Crystals of space group Fm-3m that contain fluorine: maximum zone-centre phonon frequency without LO shift and effective electron mass

Calculated values of maximum zone-centre phonon frequency without LO shift and effective electron mass for 11 crystals of space group Fm-3m that contain fluorine follow. All runs used PBEsol in Quantum ESPRESSO 7.5.

```
crystal    max. phonon at Γ, no LO shift (cm⁻¹)  electron mass (mₑ)
Rb2PdF6                                   590.0                2.43
K2PdF6                                    599.6                1.98
Na2PdF6                                   620.0                1.49
NaNF6                                     697.4                1.41
NaAsF6                                    676.2                0.96
NaSbF6                                    628.4                0.91
NaTl2RhF6                                 536.6                0.84
Cs2GeF6                                   570.6                0.63
K2NaAlF6                                  582.7                0.53
Cs2AlAgF6                                 525.9                0.52
Cs2InAgF6                                 471.9                0.42
```

The effective electron mass is largest for Rb2PdF6 (2.43 mₑ) and smallest for Cs2InAgF6 (0.42 mₑ). Where the effective electron mass is larger, the maximum zone-centre phonon frequency without LO shift is mostly higher as well.

One exception: Rb2PdF6 has a larger effective electron mass than NaAsF6 (2.43 mₑ against 0.96 mₑ), while its maximum zone-centre phonon frequency without LO shift is lower (590.0 cm⁻¹ against 676.2 cm⁻¹). K2PdF6 and NaNF6 also deviate. The effective electron mass of K2PdF6 is larger (1.98 mₑ against 1.41 mₑ), but its maximum zone-centre phonon frequency without LO shift, 599.6 cm⁻¹, is lower than the 697.4 cm⁻¹ of NaNF6.